This table holds calculated mean nearest-neighbour distance, layer spacing and interlayer binding energy for 9 sheets that contain tellurium. The method was LDA, and the program SIESTA.

```
crystal                             form  mean nearest-neighbour distance (Å)  layer spacing (Å)  binding energy of the two layers (J/m²)
ScBiTeSe2  parallel, Te over a deeper Se                                 2.81             9.6035                                    0.308
Cr2TeSe2   parallel, Te over a deeper Se                                 2.54             8.8519                                    0.387
ScSbTe3          turned 180°, Te over Sb                                 2.91            10.1045                                    0.297
MoTeS            turned 180°, Te over Mo                                 2.51             6.4158                                    0.359
SnBiSbTe4        turned 180°, Te over Te                                 3.06            14.8971                                    0.132
PtTe                parallel, Te over Pt                                 2.61             6.9739                                    0.527
CoTe2               parallel, Te over Co                                 2.52             5.8109                                    0.636
InTe          parallel, Te over a hollow                                 2.78             8.5843                                    0.225
WTeS                  parallel, S over W                                 2.51             6.3756                                    0.358
```

In general, the layer spacing is smaller where the interlayer binding energy is higher. An exception is found in ScBiTeSe2 and InTe: the interlayer binding energy of ScBiTeSe2 is higher (0.308 J/m² against 0.225 J/m²), but its layer spacing of 9.6035 Å is larger than the 8.5843 Å of InTe. The highest interlayer binding energy in the table is that of CoTe2, at 0.636 J/m², and the lowest is that of SnBiSbTe4, at 0.132 J/m².